Crystals that contain silver compared by Fermi velocity and density of states near the Fermi level

This table summarises the Fermi velocity and density of states near the Fermi level of 10 crystals that contain silver. The values are not measured but were calculated with LAK in VASP. Relaxation of the crystal structures was carried out in advance with PBEsol. Of the quantities listed, only the mean atomic mass is independent of the calculations, since it is fixed by the formula.

```
crystal	structure	mean Fermi velocity (×10⁵ m/s)	DOS within 0.2 eV of the Fermi level (states/eV per atom)	mean atomic mass (u)
InCuAgIr	Pmmm	7.600	0.2	119.6
InAg3	Cu3Au type	13.324	0.3	109.6
In2Ag	C2/m	11.244	0.3	112.5
InAg2Sn	P4/mmm	12.162	0.3	112.3
InCuAgPt	Pmmm	8.815	0.3	120.3
ScAg2	I4/mmm	5.771	0.3	86.9
Zr2Ag	I4/mmm	4.501	0.5	96.8
AgIrWMo	Pmm2	4.250	0.6	145.0
InCuAgRu	Pmmm	3.446	0.7	96.8
AgIr	Cmmm	4.236	0.9	150.0
```

Of the crystals listed, AgIr has the highest density of states near the Fermi level, at 0.9 states/eV per atom, and InCuAgIr the lowest density of states near the Fermi level, at 0.2 states/eV per atom. A higher Fermi velocity is, for the most part, accompanied by a lower density of states near the Fermi level. InAg3 departs from this tendency. Its Fermi velocity is higher than that of InCuAgIr (13.324 ×10⁵ m/s against 7.600 ×10⁵ m/s), yet its density of states near the Fermi level is higher (0.3 states/eV per atom against 0.2 states/eV per atom).